# Crystals of the Cu3Au type: maximum atomic spin moments

Here are 7 crystals of the Cu3Au type. The columns show maximum atomic spin moments. These are calculated values. The method is MS2, and the program is GPAW. The structures came from an earlier relaxation. That relaxation used PBEsol. The mean atomic mass is known from the formula alone. The calculations do not produce it.

```
crystal  mean atomic mass (u)  max. spin moment of an atom (μB)
AlCo3                      51                             1.370
CoNi3                      59                             1.795
Fe3Ni                      57                             1.905
Fe3Ge                      60                             2.159
GaFe3                      59                             2.342
Fe3Pt                      91                             2.801
Fe3Pd                      68                             2.812
```

- Fe3Pd has the largest maximum atomic spin moment in the table, at 2.812 μB. AlCo3 has the smallest, at 1.370 μB.
- Compare the mean atomic mass with the maximum atomic spin moment. Crystals with a higher mean atomic mass mostly have a larger maximum atomic spin moment too. This is a tendency, not a rule.
- CoNi3 and Fe3Ni break this trend. CoNi3 has the higher mean atomic mass of the two, 59 u against 57 u. Yet its maximum atomic spin moment is smaller: 1.795 μB against 1.905 μB.
- Here the maximum atomic spin moment goes up and down: Fe3Ni 1.905 μB, Fe3Pd 2.812 μB, Fe3Pt 2.801 μB. The only change is one element, going down its group.